Density of states near the Fermi level, change in volume per atom and distance to the site's neighbours of point defects in crystals that contain niobium from calculation

For 11 point defects in crystals that contain niobium, the density of states near the Fermi level, change in volume per atom and distance to the site's neighbours given below were calculated with r2SCAN using VASP.

\begin{tabular}{lrrrrr}
\hline
crystal & crystal structure & defect & DOS within 0.4 eV of the Fermi level (states/eV per atom) & change in volume (\%) & mean distance to neighbours (Å) \\
\hline
NbSi2 & P6\_222 & 11.1\% Sc & 0.274 & 1.094 & 2.7397 \\
TiTa2NbAl12 & Pmmm & Sc-doped, cell of 32 atoms & 0.277 & 1.289 & 2.8545 \\
TiNbC2 & R-3m & Ta-doped, cell of 28 atoms & 0.311 & 0.692 & 2.2058 \\
TaNbC2 & R-3m & 6.25\% N & 0.319 & -0.162 & 2.2950 \\
TiNbAl6 & P4/mmm & Cd-doped, cell of 32 atoms & 0.346 & 1.460 & 2.8711 \\
NbC & rock salt & Mo-doped, cell of 32 atoms & 0.361 & -0.518 & 2.2319 \\
Zr2NbCN2 & Imm2 & 25\% O & 0.386 & 0.695 & 2.3895 \\
Nb3Mo3C5N & P31m & 11.1\% Bi & 0.427 & 1.957 & 2.4748 \\
Nb2Mo2CN3 & P3m1 & 25\% V & 0.443 & -2.612 & 2.1217 \\
TaNbN & P31m & Cl-doped, cell of 27 atoms & 0.477 & 3.584 & 2.3421 \\
NbWC & P4/nmm & Ta-doped, cell of 24 atoms & 0.478 & -0.104 & 2.2326 \\
\hline
\end{tabular}

The largest distance to the site's neighbours belongs to Cd-doped TiNbAl6, at 2.8711 Å. The smallest belongs to Nb2Mo2CN3 with 25% V, at 2.1217 Å. The distance to the site's neighbours and the change in volume per atom tend to rise together: a larger distance to the site's neighbours usually means a larger change in volume per atom. For NbSi2 with 11.1% Sc and Cl-doped TaNbN, the distance to the site's neighbours is 2.7397 Å and 2.3421 Å, and the change in volume per atom is 1.094 % and 3.584 %. Here the crystal with the larger distance to the site's neighbours has the smaller change in volume per atom, against the tendency. A mean distance to the site's neighbours of 2.2788 Å holds for the 7 crystals that contain carbon, against 2.7018 Å for the rest.